# Crystals of space group Pm that contain selenium and their calculated mean nearest-neighbour distance and lattice parameter b

Table 1 gives calculated values of mean nearest-neighbour distance and lattice parameter b for 11 crystals of space group Pm that contain selenium. The calculations used PBE+D3(BJ) and were run in GPAW. The mean atomic mass is included for reference. It is obtained from the formula rather than computed.

| crystal | mean atomic mass (u) | mean nearest-neighbour distance (Å) | b (Å) |
|---|---|---|---|
| Bi4Se3SI4 | 134.4 | 2.8922 | 4.1935 |
| Bi2Sb2Te2Se3S | 118.6 | 2.8461 | 4.1398 |
| Sb4Se3SI4 | 105.3 | 2.7892 | 4.0946 |
| Sn2SeS3 | 68.8 | 2.6040 | 3.7077 |
| Nb2Mo2Te3Se5 | 96.3 | 2.6033 | 3.4184 |
| As4Se3SI4 | 89.7 | 2.6004 | 3.8877 |
| WMoSe4 | 99.3 | 2.5401 | 3.2753 |
| Ga4In4Se5S3 | 76.8 | 2.4873 | 3.8338 |
| W4Se5S3 | 102.2 | 2.4606 | 3.2294 |
| ZrVSe2S2 | 60.7 | 2.4585 | 3.4762 |
| WMo3Se5S3 | 80.2 | 2.4523 | 3.2291 |

The data show a tendency for the lattice parameter b and the mean nearest-neighbour distance to move together. A crystal with a larger lattice parameter b mostly has a larger mean nearest-neighbour distance. The trend does not hold for Ga4In4Se5S3 relative to Nb2Mo2Te3Se5. The lattice parameter b is larger for Ga4In4Se5S3 (3.8338 Å) than for Nb2Mo2Te3Se5 (3.4184 Å). The mean nearest-neighbour distance of Ga4In4Se5S3 (2.4873 Å) is nonetheless smaller than that of Nb2Mo2Te3Se5 (2.6033 Å). At 4.1935 Å, the lattice parameter b of Bi4Se3SI4 is the largest in the set. At 3.2291 Å, that of WMo3Se5S3 is the smallest. A single element is replaced by the next one down its group in the series As4Se3SI4 3.8877 Å, Sb4Se3SI4 4.0946 Å, Bi4Se3SI4 4.1935 Å. Each replacement raises the lattice parameter b.